**Crystals of space group P-6c2 that contain oxygen: lattice parameter c, maximum atomic spin moment, volume per atom and formation energy**

What follows is a table of 18 crystals of space group P-6c2 that contain oxygen, each given with its lattice parameter c, maximum atomic spin moment, volume per atom and formation energy. None of these figures was measured: they come from calculations with PBE+U, carried out in VASP 6.6.1.

| crystal | c (Å) | max. spin moment of an atom (μB) | volume per atom (Å³) | formation energy (eV/atom) |
|---|---|---|---|---|
| EuTiGe3O9 | 10.360 | 6.74 | 14.63 | -2.60 |
| KVGe3O9 | 10.051 | 0.00 | 15.12 | -2.16 |
| SrMnGe3O9 | 10.202 | 3.07 | 14.27 | -2.24 |
| NaFeAs3O9 | 10.307 | 3.76 | 15.29 | -1.71 |
| CsVGe3O9 | 10.025 | 0.00 | 15.84 | -2.16 |
| VTlGe3O9 | 10.044 | 0.00 | 15.32 | -2.02 |
| KMnAs3O9 | 10.600 | 4.62 | 16.59 | -1.84 |
| KVSi3O9 | 9.686 | 0.00 | 13.64 | -2.91 |
| NaFeP3O9 | 9.773 | 3.78 | 13.17 | -2.54 |
| CsMn3MoO9 | 10.108 | 3.50 | 17.62 | -1.77 |
| TaCr3TlO9 | 10.510 | 2.07 | 16.90 | -2.17 |
| RbFeAs3O9 | 10.430 | 3.76 | 16.68 | -1.75 |
| CsFeAs3O9 | 10.404 | 4.20 | 17.13 | -1.71 |
| NaNiAs3O9 | 10.244 | 1.82 | 14.93 | -1.66 |
| RbMnAs3O9 | 10.646 | 4.62 | 17.09 | -1.84 |
| SrMnSi3O9 | 9.781 | 3.05 | 12.91 | -2.99 |
| SrVSi3O9 | 9.827 | 1.01 | 13.14 | -3.14 |
| NaMnP3O9 | 9.972 | 4.67 | 13.47 | -2.62 |

Of all the entries, RbMnAs3O9 shows the largest lattice parameter c and KVSi3O9 the smallest: 10.646 Å against 9.686 Å. Read row by row, the table suggests that the lattice parameter c mostly follows the volume per atom upward. The tendency does not hold everywhere. For CsVGe3O9, the volume per atom is 15.84 Å³, above the 14.63 Å³ of EuTiGe3O9, but the lattice parameter c of CsVGe3O9, 10.025 Å, is smaller than that of EuTiGe3O9, 10.360 Å. A mean lattice parameter c of 9.765 Å is found for the 3 entries that contain silicon, compared with 10.245 Å for the rest.